# Layer spacing, minimum direct gap and electron affinity of sheets that contain bismuth

The rows hold 6 sheets that contain bismuth. Their layer spacing, minimum direct gap and electron affinity are calculated values, obtained with PBE+D4 in CP2K 2026.2.

| crystal | form | layer spacing (Å) | minimum direct gap (eV) | electron affinity (eV) |
|---|---|---|---|---|
| Bi2Se3 | parallel, Se over a deeper Se | 9.48 | 0.57 | 5.1 |
| BiSbTe3 | 2 layers | 10.11 | 0.47 | 3.7 |
| BiSbTe2Se | 2 layers | 9.93 | 0.51 | 4.5 |
| Bi4Te2Se3S | 2 layers | 9.76 | 0.46 | 4.6 |
| Bi2Te2Se | 2 layers | 10.02 | 0.60 | 4.5 |
| Bi2TeSe2 | 2 layers | 9.81 | 0.58 | 4.8 |

Here the minimum direct gap of a crystal does not help to predict its electron affinity.